Calculated values for crystals that contain aluminium, estimated Vickers hardness, maximum zone-centre phonon frequency without LO shift and density

This memo covers 16 crystals that contain aluminium. Their estimated Vickers hardness, maximum zone-centre phonon frequency without LO shift and density come from PBEsol calculations run in Quantum ESPRESSO 7.5 and are given in the table that follows.

| crystal | structure | estimated Vickers hardness (GPa) | max. phonon at Γ, no LO shift (cm⁻¹) | density (g/cm³) |
|---|---|---|---|---|
| AlGaIn2Sb4 | P-42m | 3.58 | 297.2 | 5.337 |
| Al3InSb4 | P-43m | 4.04 | 320.1 | 4.664 |
| Al4Sb3As | P-43m | 4.71 | 348.9 | 4.139 |
| Al2GaSb2As | Imm2 | 4.90 | 346.6 | 4.561 |
| AlGa2SbAs2 | I-4m2 | 5.59 | 355.6 | 4.929 |
| GaAl3As4 | P-43m | 6.08 | 373.0 | 4.090 |
| Al7As6P | R3m | 6.12 | 437.4 | 3.524 |
| Al3As2P | P3m1 | 6.29 | 426.7 | 3.286 |
| Al4AsP3 | R3m | 6.69 | 454.6 | 2.723 |
| Al4AsP3 | Amm2 | 6.70 | 426.8 | 2.724 |
| Al3P2N | I-4m2 | 8.19 | 530.8 | 2.644 |
| Al3P2N | Imm2 | 8.67 | 655.5 | 2.642 |
| AlBSbP | P3m1 | 8.87 | 659.5 | 4.107 |
| Al2BAsP2 | Imm2 | 8.93 | 688.9 | 3.108 |
| AlBAs2 | P-4m2 | 9.37 | 606.1 | 4.319 |
| AlGaInN3 | Cm | 13.32 | 692.1 | 5.691 |

The estimated Vickers hardness spans a range from 3.58 GPa for AlGaIn2Sb4 up to 13.32 GPa for AlGaInN3. In most rows, a higher estimated Vickers hardness is paired with a higher maximum zone-centre phonon frequency without LO shift. Treat this as a tendency, not a rule. AlBAs2 and AlBSbP go against this tendency. The estimated Vickers hardness of AlBAs2 (9.37 GPa) is higher than that of AlBSbP (8.87 GPa), yet its maximum zone-centre phonon frequency without LO shift (606.1 cm⁻¹) is lower than the maximum zone-centre phonon frequency without LO shift of AlBSbP (659.5 cm⁻¹). Averaged over the 3 crystals that contain nitrogen, the estimated Vickers hardness is 10.06 GPa, compared with 6.30 GPa for the remaining crystals.